Computed density of states near the Fermi level and Fermi velocity of crystals of two elements

For 9 crystals of two elements, the table gives the density of states near the Fermi level and Fermi velocity. These values come from calculations with PBE, carried out in FLEUR MaX-R8.1. The crystal structures were relaxed beforehand with PBEsol. The mean atomic mass is not a calculated result. It follows directly from the formula.

| crystal | DOS within 0.2 eV of the Fermi level (states/eV per atom) | mean atomic mass (u) | mean Fermi velocity (×10⁵ m/s) |
|---|---|---|---|
| ZrRh (CsCl type) | 0.9 | 97 | 5.603 |
| YZr2 (R-3m) | 1.4 | 90 | 2.774 |
| TiGe3 (I4/mmm) | 0.6 | 66 | 4.641 |
| Al2Cu (antifluorite) | 0.3 | 39 | 11.396 |
| TiAl (CsCl type) | 1.1 | 37 | 2.743 |
| LiZn (R-3m) | 0.3 | 36 | 9.756 |
| LiCu (R-3m) | 0.3 | 35 | 8.904 |
| VB2 (P6/mmm) | 0.4 | 24 | 4.997 |
| LiAl (P4/mmm) | 0.3 | 17 | 10.934 |

As a rule, though not a strict one, the crystals with a higher density of states near the Fermi level are those with a lower Fermi velocity. One exception is ZrRh compared with TiGe3. Although the density of states near the Fermi level of ZrRh is higher, at 0.9 states/eV per atom against 0.6 states/eV per atom, its Fermi velocity of 5.603 ×10⁵ m/s is higher than the 4.641 ×10⁵ m/s of TiGe3. Grouping by whether they contain lithium, we find a mean density of states near the Fermi level of 0.3 states/eV per atom for the 3 that do and 0.8 states/eV per atom for those that do not.